Results for films that contain lithium: work function and surface energy

Each row of the table is one of 17 films that contain lithium, with its work function and surface energy as obtained from PBE calculations in VASP.

| crystal | crystal structure | film | work function (eV) | surface energy (J/m²) |
|---|---|---|---|---|
| LiBe2GePb(100) | P4/nmm | 3.9 Å | 4.2 | 0.45 |
| LiAg2Ge(110) | Heusler | 9.1 Å | 4.2 | 0.65 |
| Li3Al2(0001) | R-3m | 14.1 Å | 4.2 | 1.90 |
| LiCoAs(100) | P4/nmm | 7.5 Å | 4.1 | 1.07 |
| Li2Ag5(100) | C2/m | 4.9 Å | 4.1 | 0.73 |
| LiInCdNi(110) | F-43m | 9.0 Å | 4.1 | 0.82 |
| LiPt(11-20) | WC type | 5.5 Å | 4.0 | 1.46 |
| LiCdAg2(110) | Heusler | 9.4 Å | 4.0 | 0.66 |
| Li3GaIn(11-20) | R3m | 6.9 Å | 3.9 | 0.67 |
| LiCu3(100) | I4/mmm | 7.3 Å | 3.8 | 1.10 |
| LiSn(110) | P2/m | 5.4 Å | 3.7 | 0.41 |
| LiSiGe(11-20) | R3m | 7.7 Å | 3.4 | 0.66 |
| LiZrTa(10-10) | P6_3/mmc | 12.4 Å | 3.3 | 1.30 |
| Li2Zn(11-20) | R3m | 7.1 Å | 3.0 | 0.48 |
| LiNbO2(11-20) | P6_3/mmc | 4.4 Å | 3.0 | 2.06 |
| BaLi4N2(110) | I4_1/amd | 5.5 Å | 2.1 | 0.90 |
| Li2AuP(0001) | P6_3/mmc | 3.9 Å | 1.5 | 0.39 |

There is no clear connection here between the surface energy and the work function.